Below, 14 crystals of space group I4/mmm with their elastic constant C44, formation energy and elastic constant C33, each value calculated at the MACE-MPA-0 level in MACE.

| crystal | C44 (GPa) | formation energy (eV/atom) | C33 (GPa) |
|---|---|---|---|
| HfV2Co2 | 46 | 0.0429 | 189 |
| YNbSi4 | 74 | -0.1043 | 150 |
| BaRu2Bi2 | 34 | -0.0875 | 76 |
| Ta3Cu4 | 77 | 0.0597 | 202 |
| Nb2MoCN2 | 40 | -0.6027 | 323 |
| Mg4Bi2O | 22 | -0.8911 | 83 |
| V7Fe | 55 | -0.0904 | 329 |
| Zr2VN3 | 88 | -1.4525 | 399 |
| Mg3H2Cl4 | 8 | -1.2558 | 76 |
| Ti3Mo2N5 | 56 | -1.1681 | 425 |
| Co4IrSi10 | 92 | -0.4883 | 229 |
| Ba3Zr2Te7 | 13 | -1.2600 | 64 |
| TiVGe | 78 | -0.5722 | 290 |
| TaPt2 | 93 | -0.7607 | 466 |

In this set, elastic constant C44 does not follow formation energy in any clear way. Formation energy ranges from -1.4525 eV/atom for Zr2VN3 to 0.0597 eV/atom for Ta3Cu4.